### Crystals of space group P4/mmm compared by basal-plane phonon-limited resistivity at 300 K and Fermi velocity

The table below lists the basal-plane phonon-limited resistivity at 300 K and Fermi velocity of 15 crystals of space group P4/mmm. All values were calculated with PBEsol in the unnamed code.

| crystal | basal-plane phonon-limited resistivity at 300 K (μΩ cm) | mean Fermi velocity (×10⁵ m/s) |
|---|---|---|
| CdPt | 4 | 10.19 |
| SrAgO2 | 8 | 8.23 |
| AlNi | 6 | 7.07 |
| NbVMo2 | 5 | 6.84 |
| ZrHfSiB | 12 | 6.76 |
| Al2CuRu | 9 | 6.53 |
| InCuPd2 | 8 | 6.49 |
| HfTiB2 | 10 | 6.15 |
| TiW3 | 6 | 6.07 |
| Ru2WMo | 12 | 5.25 |
| ZrTiC2 | 21 | 4.83 |
| NbAlMo2 | 80 | 3.61 |
| HfTiGe2 | 43 | 3.53 |
| PdPt | 8 | 3.42 |
| TaCo2Ru | 18 | 3.29 |

Crystals with a higher Fermi velocity mostly have a lower basal-plane phonon-limited resistivity at 300 K, though this is a tendency and not a strict rule. ZrHfSiB and PdPt go against this trend. ZrHfSiB has the higher Fermi velocity of the two (6.76 ×10⁵ m/s against 3.42 ×10⁵ m/s), yet its basal-plane phonon-limited resistivity at 300 K (12 μΩ cm) is higher than that of PdPt (8 μΩ cm). Another exception is found for Al2CuRu and TiW3. With 6.53 ×10⁵ m/s, Al2CuRu has a higher Fermi velocity than TiW3 with 6.07 ×10⁵ m/s, while the basal-plane phonon-limited resistivity at 300 K of Al2CuRu (9 μΩ cm) is higher than that of TiW3 (6 μΩ cm). The Fermi velocity is highest for CdPt (10.19 ×10⁵ m/s) and lowest for TaCo2Ru (3.29 ×10⁵ m/s).